# Crystals of space group P2_1/c compared by volume per atom, maximum atomic spin moment and formation energy

Using VASP 6.6.1 at the PBE level, we computed the volume per atom, maximum atomic spin moment and formation energy of 13 crystals of space group P2_1/c. The table collects these results. The column with the mean atomic mass comes straight from the formula, not from the calculations.

| crystal | volume per atom (Å³) | mean atomic mass (u) | max. spin moment of an atom (μB) | formation energy (eV/atom) |
|---|---|---|---|---|
| CsV2AuPt | 27.0 | 125 | 2.30 | 0.32 |
| BaFeSi | 25.5 | 74 | 1.83 | −0.13 |
| LaCrGa | 23.1 | 87 | 3.38 | −0.06 |
| BaGa2CoPt | 21.8 | 106 | 0.00 | −0.51 |
| CrPbP | 20.5 | 97 | 2.21 | 0.13 |
| La2Mn3Si2 | 20.3 | 71 | 2.79 | −0.27 |
| SrCo2P3 | 18.3 | 50 | 0.41 | −0.54 |
| CrAs2P2 | 17.6 | 53 | 2.06 | −0.09 |
| CoAs2P2 | 16.3 | 54 | 0.00 | −0.15 |
| CrSe2O6 | 15.1 | 34 | 1.99 | −1.12 |
| NaMnF4 | 13.6 | 26 | 3.69 | −2.62 |
| LiMoP2O8 | 12.5 | 24 | 0.85 | −2.10 |
| TaRuO4 | 10.4 | 58 | 0.76 | −1.80 |

No crystal in the table exceeds CsV2AuPt in volume per atom (27.0 Å³), and none falls below TaRuO4 (10.4 Å³). In most cases, the crystal with the larger volume per atom also has the higher mean atomic mass. A counterexample is found in SrCo2P3 and TaRuO4: 18.3 Å³ against 10.4 Å³ in volume per atom, so SrCo2P3 has the larger volume per atom, but 50 u against 58 u in mean atomic mass, so its mean atomic mass is lower. Split the table into the 3 crystals that contain oxygen and the rest. The mean volume per atom is 12.7 Å³ in the first group and 20.4 Å³ in the second.